## Crystals of space group P-62m: calculated formation energy and minimum optical phonon frequency

Here we compare 19 crystals of space group P-62m in terms of their formation energy and minimum optical phonon frequency. The values were computed with PET-OMAD-S, using UPET. It should be kept in mind that the mean atomic mass follows from the formula alone and is not a computed result.

| crystal | formation energy (eV/atom) | mean atomic mass (u) | min. optical phonon at Γ (cm⁻¹) |
|---|---|---|---|
| Ta2NbN3 | -1.327 | 82.80 | 175 |
| Na2Nb3TeS6 | -1.170 | 53.72 | 19 |
| Hf3As2S3 | -1.162 | 97.69 | 68 |
| Hf3Sb2S3 | -1.025 | 109.40 | 84 |
| Hf3Bi2S3 | -0.879 | 131.20 | 80 |
| CaAgAs | -0.806 | 74.29 | 75 |
| Ti3P2Se3 | -0.768 | 55.31 | -51 |
| HfMoSi | -0.721 | 100.84 | 90 |
| TiPt6Si2 | -0.644 | 141.61 | 15 |
| Hf3Cu4As2 | -0.522 | 104.39 | 82 |
| Pt6Si2Sn | -0.499 | 149.48 | -91 |
| CaAgGe | -0.473 | 73.53 | 75 |
| Pt6Si2Pb | -0.323 | 159.32 | -94 |
| PdMoGe | -0.187 | 91.67 | 116 |
| In3CuTe2S3 | -0.147 | 84.38 | -76 |
| Re3P2S3 | -0.025 | 89.59 | 74 |
| Ti5Nb | 0.039 | 55.37 | 98 |
| Re3Sb2S3 | 0.250 | 112.29 | 89 |
| Re3S3N2 | 0.550 | 85.35 | -143 |

In this table, the formation energy and the minimum optical phonon frequency show no clear relation to each other. The 3 crystals that contain platinum have a mean minimum optical phonon frequency of -57 cm⁻¹, the others one of 53 cm⁻¹. Of the crystals in the table, Ta2NbN3 has the highest minimum optical phonon frequency, at 175 cm⁻¹, and Re3S3N2 the lowest, at -143 cm⁻¹. In phonon tables of this kind, a negative frequency should be read as an imaginary one, which tells us that the structure is not stable in this form.